# Maximum atomic spin moment and band gap on the k-point mesh of crystals of four elements

For 12 crystals of four elements, we calculated the maximum atomic spin moment and band gap on the k-point mesh with PBE+U, running VASP 6.6.1. Here is what came out. A gap below 0.1 eV counts as zero.

\begin{tabular}{lrrr}
\hline
crystal & structure & max. spin moment of an atom (μB) & gap on the k-point mesh (eV) \\
\hline
Ca2LuNi3O7 & Pmmm & 1.6 & 0.0 \\
BaFe2P2O8 & P-1 & 3.7 & 4.1 \\
RbIn2FeF10 & Pmma & 4.4 & 3.7 \\
Ba3ScNiO6 & R-3c & 1.5 & 0.0 \\
Cr2BiSbO6 & R3 & 2.9 & 1.7 \\
K2YV5O15 & Cmmm & 0.0 & 0.3 \\
BaMnGa4O8 & Imm2 & 4.7 & 2.1 \\
Gd2ZnIrO6 & P2\_1/c & 6.8 & 0.0 \\
Eu2ZnGa6Pb4 & I4/mmm & 6.8 & 0.0 \\
LiNi5O5F & P4/mmm & 1.8 & 3.2 \\
V4MnNiO12 & C2 & 4.6 & 2.0 \\
Rb4VCuF8 & P4/mmm & 2.6 & 0.0 \\
\hline
\end{tabular}

Knowing the band gap on the k-point mesh of a crystal in this table tells us little about its maximum atomic spin moment.